# Computed outward shift of the neighbours, maximum shift of a host atom and maximum gap near the Fermi level of point defects in crystals that contain nitrogen

Each row of the table is one of 9 point defects in crystals that contain nitrogen. The columns hold outward shift of the neighbours, maximum shift of a host atom and maximum gap near the Fermi level, and these were computed in VASP with PBEsol.

\begin{tabular}{lrrrrr}
\hline
crystal & crystal structure & defect & mean outward shift of neighbours (Å) & max. shift of a host atom (Å) & max. gap near the Fermi level (eV) \\
\hline
Si3Ge2SnN8 & C2 & N vacancy (site 3 of 4), cell of 27 atoms & -0.1 & 0.465 & 0.665 \\
GaAlN2 & P3m1 & N vacancy (next to 1 Al and 3 Ga), cell of 31 atoms & -0.1 & 0.083 & 1.849 \\
Li3N & P6/mmm & N vacancy, cell of 31 atoms & 0.2 & 1.023 & 0.263 \\
Si2GeN4 & I-42d & Ge vacancy, cell of 27 atoms & 0.1 & 0.139 & 2.386 \\
Al4GaInN6 & Cm & Al vacancy (site 2 of 4), cell of 35 atoms & 0.2 & 0.297 & 1.761 \\
Si3Ge3N8 & P-6 & Ge vacancy, cell of 27 atoms & 0.0 & 0.185 & 2.463 \\
BaCSNCl & P2\_1/m & C-on-N antisite, cell of 30 atoms & 0.0 & 0.230 & 3.180 \\
Al4GaN5 & R3m & Ga-on-Al antisite (site 2 of 4), cell of 40 atoms & 0.0 & 0.054 & 2.823 \\
Al2Ga3InN6 & Cm & Al vacancy (site 1 of 2), cell of 35 atoms & 0.3 & 0.345 & 1.268 \\
\hline
\end{tabular}

On the whole, a larger maximum shift of a host atom goes with a smaller maximum gap near the Fermi level in this table. A few crystals may not follow this. Not every pair fits. Compare the C-on-N antisite in BaCSNCl (maximum shift of a host atom 0.230 Å, maximum gap near the Fermi level 3.180 eV) with the N vacancy in GaAlN2 (maximum shift of a host atom 0.083 Å, maximum gap near the Fermi level 1.849 eV). The maximum shift of a host atom is larger for the C-on-N antisite in BaCSNCl, and yet the maximum gap near the Fermi level is larger. The largest maximum gap near the Fermi level in this set belongs to the C-on-N antisite in BaCSNCl, and the smallest maximum gap near the Fermi level belongs to the N vacancy in Li3N. Their values are 3.180 eV and 0.263 eV.